Defect formation energy, maximum shift of a host atom and outward shift of the neighbours of boron vacancies

Here we look at 10 boron vacancies. For each one, the defect formation energy, maximum shift of a host atom and outward shift of the neighbours were computed with PBEsol, using VASP, and the results are collected in the table.

```
crystal,crystal structure,defect,defect formation energy (eV),max. shift of a host atom (Å),mean outward shift of neighbours (Å)
B5P4N,Cm,"B vacancy (site 1 of 5), cell of 29 atoms",3.436,0.14,-0.1
CsBC7,Amm2,"B vacancy, cell of 35 atoms",6.843,0.16,0.0
GaBP2,R3m,"B vacancy, cell of 27 atoms",0.906,1.76,-0.3
BaTiB2O6,R-3,"B vacancy, cell of 29 atoms",10.277,0.19,0.1
TiTaB4,P6/mmm,"B vacancy, cell of 23 atoms",1.342,0.03,0.0
InBO3,R-3c,"B vacancy, cell of 39 atoms",10.767,0.05,0.0
Fe2B,I4/mcm,"B vacancy, cell of 23 atoms",1.903,0.05,0.0
MgTiB2O6,R-3,"B vacancy, cell of 39 atoms",10.434,0.28,0.3
LaCo2B2,I4/mmm,"B vacancy, cell of 24 atoms",2.461,0.05,0.0
B5SbAs4,R3m,"B vacancy (site 3 of 5), cell of 29 atoms",2.242,0.06,0.0
```

For maximum shift of a host atom, the table runs from 0.03 Å for the B vacancy in TiTaB4 up to 1.76 Å for the B vacancy in GaBP2. The defect formation energy and the maximum shift of a host atom do not follow each other in any clear way across these crystals.

We treat the defects as neutral, and their energies are given for atoms exchanged with the pure elements.